Below are 15 crystals of three elements. For each one the table gives the effective hole mass and minimum direct gap, as calculated with rSCAN in GPAW 26.7.0. For the record, PBEsol was used to relax the crystal structures before these values were calculated.

```
crystal            hole mass (mₑ)  minimum direct gap (eV)
AlInO3 (P6_3/mmc)             1.5                      3.3
GaAlN2 (C2)                   0.5                      2.7
Sb3AsS3 (R3m)                 1.1                      2.1
Al3InP4 (P-4m2)               0.3                      1.9
Sc2H2C (I-4m2)                0.6                      1.7
ScInN2 (R3m)                  0.9                      1.7
Zn4Te3S (P-43m)               0.3                      1.6
TiSiO4 (Cmmm)                 1.8                      1.5
CuRhO2 (R-3m)                 2.1                      1.4
Au4SO (P-43m)                 0.3                      1.4
Cu4SO (P-43m)                 0.4                      1.4
ZrSiC2 (R3m)                  0.8                      1.3
InAlN2 (R3m)                  0.4                      1.2
TiSiC2 (P6_3mc)               0.6                      1.2
FeTeSe (Pmn2_1)               0.5                      0.9
```

Of all entries, AlInO3 has the largest minimum direct gap at 3.3 eV, and FeTeSe has the smallest minimum direct gap at 0.9 eV. Knowing the minimum direct gap of a crystal in this set tells you little about its effective hole mass.